Here we look at 8 crystals of space group C2/m that contain oxygen. For each one, the table gives the minimum optical phonon frequency, bulk modulus and shear modulus as calculated with SevenNet-l3i5 using SevenNet 0.13.0.

```json
[
  {"crystal": "Sr4NbAsO8", "min. optical phonon at Γ (cm⁻¹)": -392, "bulk modulus (GPa)": 93.85, "shear modulus (GPa)": 48.4},
  {"crystal": "GdGaO3", "min. optical phonon at Γ (cm⁻¹)": -68, "bulk modulus (GPa)": 131.54, "shear modulus (GPa)": 45.3},
  {"crystal": "Sr4NbBiO8", "min. optical phonon at Γ (cm⁻¹)": -209, "bulk modulus (GPa)": 86.15, "shear modulus (GPa)": 40.4},
  {"crystal": "Sr4NbSbO8", "min. optical phonon at Γ (cm⁻¹)": -124, "bulk modulus (GPa)": 80.51, "shear modulus (GPa)": 40.4},
  {"crystal": "ScAlO3", "min. optical phonon at Γ (cm⁻¹)": 110, "bulk modulus (GPa)": 153.70, "shear modulus (GPa)": 74.8},
  {"crystal": "Mg3Zn2O5", "min. optical phonon at Γ (cm⁻¹)": 130, "bulk modulus (GPa)": 156.44, "shear modulus (GPa)": 82.2},
  {"crystal": "ScInCu2O4", "min. optical phonon at Γ (cm⁻¹)": 57, "bulk modulus (GPa)": 124.50, "shear modulus (GPa)": 36.5},
  {"crystal": "TiV3O8", "min. optical phonon at Γ (cm⁻¹)": -62, "bulk modulus (GPa)": 218.67, "shear modulus (GPa)": 85.0}
]
```

One trend stands out: when the bulk modulus is higher, the minimum optical phonon frequency is in most cases higher too. Exceptions do occur, such as Sr4NbAsO8 compared with Sr4NbSbO8. With 93.85 GPa against 80.51 GPa, Sr4NbAsO8 has the higher bulk modulus, but its minimum optical phonon frequency (-392 cm⁻¹) is lower than that of Sr4NbSbO8 (-124 cm⁻¹). The 3 crystals that contain niobium have a mean minimum optical phonon frequency of -242 cm⁻¹. For the others, the mean is 33 cm⁻¹. Among these crystals, Mg3Zn2O5 has the highest minimum optical phonon frequency (130 cm⁻¹). The lowest value, -392 cm⁻¹, is found for Sr4NbAsO8. No steady trend appears in Sr4NbAsO8 -392 cm⁻¹, Sr4NbSbO8 -124 cm⁻¹, Sr4NbBiO8 -209 cm⁻¹. Going down the group for the one element that changes, the minimum optical phonon frequency goes up at some steps and down at others. In this table, a negative phonon frequency stands for an imaginary frequency. An imaginary frequency tells us that the structure is not stable in this form.